Below are mean nearest-neighbour distance and maximum zone-centre phonon frequency without LO shift for 13 crystals of three elements. These are calculated values, obtained with SevenNet-0 in SevenNet. The mean atomic mass is not a calculated result. It follows from the formula.

| crystal | structure | mean atomic mass (u) | mean nearest-neighbour distance (Å) | max. phonon at Γ, no LO shift (cm⁻¹) |
|---|---|---|---|---|
| Rh6GePb | P-6m2 | 112 | 2.75 | 203.06 |
| In2Cu3Sn | Amm2 | 90 | 2.70 | 171.56 |
| AlRu8W3 | R3m | 116 | 2.63 | 400.75 |
| In4Ni5Cu3 | P3m1 | 79 | 2.59 | 188.35 |
| HfIrSi2 | Pmn2_1 | 107 | 2.59 | 327.73 |
| AlIn2As3 | Cm | 80 | 2.58 | 309.64 |
| ScGa2Ni2 | I4/mmm | 60 | 2.48 | 275.53 |
| CoNiSi4 | P4/mmm | 38 | 2.32 | 367.58 |
| Sc4InN5 | R-3m | 36 | 2.26 | 634.27 |
| MgPb3O4 | P4/mmm | 89 | 2.25 | 610.30 |
| ZrHf5N2 | C2 | 126 | 2.25 | 484.69 |
| Mo2SiC | Pmn2_1 | 58 | 2.22 | 694.24 |
| HfSO5 | Pnma | 42 | 1.61 | 1219.85 |

Of all crystals listed, HfSO5 has the highest maximum zone-centre phonon frequency without LO shift (1219.85 cm⁻¹) and In2Cu3Sn the lowest (171.56 cm⁻¹). Where the mean nearest-neighbour distance is larger, the maximum zone-centre phonon frequency without LO shift is mostly lower. The tendency does not hold for AlRu8W3 and ScGa2Ni2. Here AlRu8W3 has the larger mean nearest-neighbour distance, 2.63 Å against 2.48 Å, but a higher maximum zone-centre phonon frequency without LO shift, 400.75 cm⁻¹ against 275.53 cm⁻¹. The mean maximum zone-centre phonon frequency without LO shift is 677.42 cm⁻¹ for crystals that contain hafnium, of which there are 3. For the rest it is 385.53 cm⁻¹.